Listed below are 6 films with (001) faces together with their net spin moment per atom and density of states near the Fermi level. All values were obtained from vdW-DF-cx calculations performed in SIESTA 5.4.2. Prior to these calculations, all structures had been relaxed using PBEsol.

| crystal | crystal structure | film | net moment per atom (μB) | DOS within 0.2 eV of the Fermi level (states/eV per atom) |
|---|---|---|---|---|
| FeCo2(001) | Cmcm | 10.2 Å | 1.9 | 1.1 |
| MnCo3(001) | – | 8 Å, Mn at the surface | 1.8 | 1.4 |
| Co(001) | fcc | 19.3 Å | 1.6 | 1.2 |
| NiPd3(001) | C2/c | 4.4 Å | 0.4 | 1.7 |
| VO2(001) | P4_2/mnm | 7.0 Å | 0.2 | 0.5 |
| NiCu(001) | C2/m | 12.7 Å | 0.1 | 1.2 |

The density of states near the Fermi level ranges from 0.5 states/eV per atom for VO2(001) to 1.7 states/eV per atom for NiPd3(001). No systematic connection between the net spin moment per atom and the density of states near the Fermi level is apparent in these data.